The table below lists 10 gold vacancies in crystals that contain gold with their outward shift of the neighbours and maximum shift of a host atom. All values were calculated with PBE in VASP.

```
crystal  crystal structure                                                                  defect  mean outward shift of neighbours (Å)  max. shift of a host atom (Å)
YAuO2             P6_3/mmc  Au vacancy, −1.5% biaxial strain in the (0001) plane, cell of 31 atoms                                  0.14                          0.137
Au                     fcc                                            Au vacancy, cell of 26 atoms                                 -0.06                          0.058
Cu3Au           Cu3Au type                                            Au vacancy, cell of 31 atoms                                 -0.07                          0.070
GaAuO2            P6_3/mmc                                            Au vacancy, cell of 31 atoms                                  0.06                          0.058
CuAu7                Fm-3m                            Au vacancy (next to 12 Au), cell of 31 atoms                                 -0.06                          0.062
Au2PdPt               P2/m              Au vacancy (next to 6 Au, 2 Pd and 4 Pt), cell of 31 atoms                                 -0.06                          0.094
InAuSe2                  –                                     Au vacancy, sheet, cell of 35 atoms                                 -0.26                          0.259
CuAu2                P-3m1                                            Au vacancy, cell of 26 atoms                                 -0.06                          0.102
Cu2Au            CdI2 type                                            Au vacancy, cell of 26 atoms                                 -0.05                          0.077
Ta5AuS               F-43m                                            Au vacancy, cell of 27 atoms                                 -0.02                          0.159
```

Among these crystals, the Au vacancy in YAuO2 has the largest outward shift of the neighbours (0.14 Å) and the Au vacancy in InAuSe2 the smallest (-0.26 Å). Knowing the maximum shift of a host atom of one of these crystals tells you little about its outward shift of the neighbours.